### Degrees of spin polarisation near the Fermi level of crystals that contain gallium

For 11 crystals that contain gallium, the table gives the degrees of spin polarisation near the Fermi level as PBEsol calculations in VASP 6.6.1 yield them. A prior relaxation with PBE supplies the crystal structures for these calculations. We derive the mean atomic mass from the formula rather than from the calculations.

```
crystal     structure  degree of spin polarisation (%)  mean atomic mass (u)
V3Mn3Ga2N2      P-4m2                              3.8                    49
Mn2GaCoN       P4/mmm                              5.7                    51
VGaGeC           P3m1                              7.9                    51
GaFe6Sn         P-6m2                             26.1                    65
MnGaGe         P4/nmm                              4.9                    66
GaFe3Mo3Ge         Pm                              1.9                    75
Mn2GaTlCo4       R-3m                             38.1                    77
V2GaAg4Si        R-3m                             65.9                    79
Mn2GaAg4Si       R-3m                             14.9                    80
GaFe2Ag4Si       R-3m                             74.0                    80
CeTi2Ga2Sb       P4mm                             47.3                    83
```

On the whole, the mean atomic mass grows with the degree of spin polarisation near the Fermi level: where the degree of spin polarisation near the Fermi level is higher, the mean atomic mass is mostly higher too. Compare VGaGeC with GaFe3Mo3Ge: the degree of spin polarisation near the Fermi level of VGaGeC, 7.9 %, exceeds that of GaFe3Mo3Ge, 1.9 %, yet the mean atomic mass of VGaGeC, 51 u, is lower than the 75 u of GaFe3Mo3Ge. A mean degree of spin polarisation near the Fermi level of 51.6 % characterizes the 3 crystals that contain silicon, while the remaining crystals average 17.0 %. Calculations of this kind do not show whether all of these crystals can be made, and some of them exist only on paper.